For 13 crystals of space group C2/m, the minimum direct gaps given here were obtained from LDA calculations carried out with VASP 6.6.1. The calculations start from structures that had already been relaxed with PBE. The mean atomic mass listed in the table is not a result of the calculations but follows directly from the chemical formula.

```
crystal     minimum direct gap (eV)  mean atomic mass (u)
Pb3SeS2                       0.287                   127
Si2Ge                         0.997                    43
MgHfZnSe4                     1.005                    83
YScAlN3                       1.157                    34
NaAuO2                        1.282                    63
Sc3AlIn2N6                    1.739                    40
Sr4ScNbO8                     2.253                    44
KYC4                          2.409                    29
ZrTiZn2O6                     2.433                    37
Na5I2Cl3                      3.162                    48
Sr2TaInO6                     3.692                    57
La4Y2O9                       3.907                    58
Y2O3                          4.078                    45
```

Of all the crystals in the table, Y2O3 shows the largest minimum direct gap (4.078 eV) and Pb3SeS2 the smallest (0.287 eV). The minimum direct gap and the mean atomic mass show no clear relation to each other in this table. Although the minimum direct gap of Si2Ge (0.997 eV) is almost equal to that of MgHfZnSe4 (1.005 eV), their mean atomic masses differ markedly, at 43 u and 83 u. Averaged over the 6 entries that contain oxygen, the minimum direct gap is 2.941 eV, compared with 1.537 eV for the rest.